For 11 titanium vacancies, the defect formation energy and outward shift of the neighbours were calculated with PBEsol using VASP 6.6.1, and the results are collected in the table.

```
crystal   crystal structure                                              defect  defect formation energy (eV)  mean outward shift of neighbours (Å)
HfTi3O8                  P2          Ti vacancy (site 3 of 3), cell of 23 atoms                        16.232                                 0.161
Ti2AlMo             Heusler                        Ti vacancy, cell of 31 atoms                         3.092                                -0.084
Ti3AlO6                  R3          Ti vacancy (site 3 of 3), cell of 39 atoms                         1.815                                 0.123
Ti2CN                  Pmmn  Ti vacancy (next to 2 C and 4 N), cell of 31 atoms                         5.914                                 0.071
TiNbH4                 R-3m                        Ti vacancy, cell of 23 atoms                         2.520                                -0.033
ZrTi3C3N                R3m          Ti vacancy (site 3 of 3), cell of 31 atoms                         7.296                                 0.081
Ti8CN3                P-4m2          Ti vacancy (site 1 of 4), cell of 23 atoms                         4.195                                 0.031
TiIrSi2              Pmc2_1                        Ti vacancy, cell of 31 atoms                         1.448                                -0.112
TiAl2                  Pmmn                        Ti vacancy, cell of 23 atoms                         1.706                                -0.054
Ti3CN2               I4/mmm  Ti vacancy (next to 4 C and 2 N), cell of 29 atoms                         6.385                                 0.040
HfTiO4                   Pc                        Ti vacancy, cell of 23 atoms                        15.338                                 0.160
```

Across the table, the defect formation energy was generally higher for crystals whose outward shift of the neighbours was larger. Against this tendency, the Ti vacancy in Ti3AlO6 had a larger outward shift of the neighbours than the Ti vacancy in Ti8CN3 (0.123 Å against 0.031 Å) but a defect formation energy that was lower (1.815 eV against 4.195 eV). The Ti vacancy in HfTi3O8 gave the largest outward shift of the neighbours of all the crystals listed (0.161 Å), and the Ti vacancy in TiIrSi2 gave the smallest outward shift of the neighbours (-0.112 Å). The defects were neutral, and their energies referred to atoms exchanged with the pure elements.